**Fermi velocity and density of states near the Fermi level of crystals that contain silicon**

Each of the 10 crystals that contain silicon below appears with its Fermi velocity and density of states near the Fermi level. The values come from calculations with PBE in CP2K. The crystal structures rest on a relaxation with PBEsol, carried out before the present calculations.

<table>
<tr><th>crystal</th><th>structure</th><th>mean Fermi velocity (×10⁵ m/s)</th><th>DOS within 0.2 eV of the Fermi level (states/eV per atom)</th></tr>
<tr><td>CaSi2</td><td>R-3m</td><td>3.976</td><td>0.212</td></tr>
<tr><td>Ta2Si</td><td>CdI2 type</td><td>4.696</td><td>0.407</td></tr>
<tr><td>Hf2SiGe</td><td>Pmmm</td><td>4.693</td><td>0.442</td></tr>
<tr><td>NbSiC2</td><td>R3m</td><td>3.478</td><td>0.453</td></tr>
<tr><td>ZrTaSi2</td><td>Pmmm</td><td>5.762</td><td>0.531</td></tr>
<tr><td>ZrTiSiGe</td><td>Pm</td><td>3.560</td><td>0.537</td></tr>
<tr><td>ZrNbSi2</td><td>Pmmm</td><td>5.237</td><td>0.562</td></tr>
<tr><td>MnWSi2</td><td>Amm2</td><td>2.576</td><td>0.646</td></tr>
<tr><td>Nb2SiC</td><td>R-3m</td><td>4.993</td><td>0.661</td></tr>
<tr><td>ZrVSi2</td><td>Pmmm</td><td>3.843</td><td>0.734</td></tr>
</table>

MnWSi2 has the lowest Fermi velocity of the set and ZrTaSi2 the highest, with 2.576 ×10⁵ m/s and 5.762 ×10⁵ m/s. We find no clear connection between the Fermi velocity and the density of states near the Fermi level among these crystals. Down one group of the periodic table, with only one element changing, the Fermi velocity rises at each step: ZrVSi2 3.843 ×10⁵ m/s, ZrNbSi2 5.237 ×10⁵ m/s, ZrTaSi2 5.762 ×10⁵ m/s.